Mean nearest-neighbour distance and density across crystals of three elements

For 15 crystals of three elements, the table gives mean nearest-neighbour distance and density. Everything in it was computed with PBEsol in VASP. The mean atomic mass doesn't come out of the calculations at all. It is fixed by the formula.

\begin{tabular}{lrrrr}
\hline
crystal & structure & mean nearest-neighbour distance (Å) & mean atomic mass (u) & density (g/cm³) \\
\hline
Li2HCl & P4/mmm & 2.3500 & 12.6 & 1.568 \\
TiSi3O8 & P3 & 1.6340 & 21.7 & 2.033 \\
CaMgSi & Pnma & 2.8379 & 30.8 & 2.293 \\
NaLiO & Pnma & 2.1188 & 15.3 & 2.563 \\
Zn2PBr & P3m1 & 2.3540 & 60.4 & 4.312 \\
Si5Ge2Sn3 & R3m & 2.4604 & 64.2 & 4.371 \\
Mg2SnO4 & P-3m1 & 1.9818 & 33.0 & 4.563 \\
Sr3Ga2Se6 & I4/mmm & 2.6276 & 79.6 & 4.917 \\
Ti3Ni3O8 & R-3m & 1.9543 & 32.0 & 5.169 \\
GaCuO2 & R-3m & 1.8820 & 41.3 & 6.271 \\
VFe2N3 & P-3m1 & 2.0050 & 34.1 & 6.980 \\
CaLaCd4 & F-43m & 3.1335 & 104.8 & 7.061 \\
MgHgTe2 & Fd-3m & 2.9756 & 120.0 & 7.423 \\
SrPtGe3 & I4mm & 2.6480 & 100.1 & 8.209 \\
Pd4SiGe3 & Pm & 2.4693 & 84.0 & 8.985 \\
\hline
\end{tabular}

The mean nearest-neighbour distance ranges from 1.6340 Å for TiSi3O8 up to 3.1335 Å for CaLaCd4. Broadly, the crystals with a higher mean atomic mass are the ones with a larger mean nearest-neighbour distance, though there are exceptions. One exception is Zn2PBr compared with CaMgSi: the mean atomic mass of Zn2PBr is higher (60.4 u against 30.8 u), but its mean nearest-neighbour distance is smaller, at 2.3540 Å against 2.8379 Å.